Table of effective hole mass and mean nearest-neighbour distance for crystals that contain silicon

For 8 crystals that contain silicon, the effective hole mass and mean nearest-neighbour distance were calculated with WC in SIESTA. The results follow.

| crystal | structure | hole mass (mₑ) | mean nearest-neighbour distance (Å) |
|---|---|---|---|
| TiSiC2 | P3m1 | 0.350 | 1.926 |
| HfTiSiGeO8 | I-4m2 | 2.136 | 1.754 |
| MgHgSi2S5O | P1 | 0.701 | 2.176 |
| Si3Se2O4 | C2 | 1.281 | 1.778 |
| MgHgSi2S6 | R3 | 0.629 | 2.349 |
| HfSiO4 | I4_1/amd | 2.232 | 1.714 |
| Si3GeO8 | Immm | 1.259 | 1.787 |
| CaSiO3 | cubic perovskite | 0.853 | 1.942 |

No crystal in the table exceeds the effective hole mass of HfSiO4, which is 2.232 mₑ. None falls below that of TiSiC2, which is 0.350 mₑ. Crystals with a larger effective hole mass tend to have a smaller mean nearest-neighbour distance. An exception is MgHgSi2S5O. With a larger effective hole mass than TiSiC2 (0.701 mₑ and 0.350 mₑ), it has the larger mean nearest-neighbour distance (2.176 Å and 1.926 Å).